Results for point defects in crystals that contain antimony: maximum shift of a host atom, defect formation energy and outward shift of the neighbours

This table holds maximum shift of a host atom, defect formation energy and outward shift of the neighbours of 13 point defects in crystals that contain antimony, each computed with rev-vdW-DF2 using VASP 6.6.1.

```
crystal      crystal structure                                                   defect  max. shift of a host atom (Å)  defect formation energy (eV)  mean outward shift of neighbours (Å)
ScGeSbSe4                  R3m              Se vacancy (next to 3 Sc), cell of 27 atoms                           0.28                         3.815                                 0.041
SnBiSbSe4                  R3m                             Bi vacancy, cell of 27 atoms                           0.21                         2.305                                 0.056
YGe2SbTe5                 P3m1     Te vacancy (next to 3 Ge and 3 Sb), cell of 35 atoms                           0.32                         2.258                                -0.067
BiSbTe2S                    Cm               Sb vacancy (6-fold site), cell of 29 atoms                           0.21                         2.003                                -0.068
Sb2TeSe2                   R3m              Sb vacancy (next to 6 Se), cell of 34 atoms                           0.12                         1.941                                 0.043
SnBiSbTe4                  R3m              Te vacancy (next to 3 Sb), cell of 27 atoms                           0.14                         1.688                                -0.095
SbS                      P-3m1                S vacancy (site 3 of 3), cell of 35 atoms                           0.34                         1.579                                -0.247
InGe2SbSe5                P3m1               Se vacancy (site 1 of 5), cell of 35 atoms                           0.40                         1.574                                 0.193
Sb2Te2Se                   P-1     Sb vacancy (next to 2 Se and 4 Te), cell of 29 atoms                           0.24                         1.529                                -0.004
GeSb2Te4                   R3m                             Ge vacancy, cell of 27 atoms                           0.20                         1.036                                -0.030
GeSb2S4                      –  S-on-Sb antisite (site 2 of 2), sheet, cell of 28 atoms                           1.13                         0.853                                 0.104
Bi2Sb2Te3S3                R3m         Te-on-S antisite (site 3 of 3), cell of 30 atoms                           0.13                         0.446                                 0.117
AlBiSb2Te5                P3m1        Sb-on-Te antisite (site 4 of 5), cell of 36 atoms                           0.09                         0.221                                -0.060
```

The maximum shift of a host atom and the defect formation energy show no clear relation in this table.

Defects are neutral, and their energies are for atoms exchanged with the pure elements.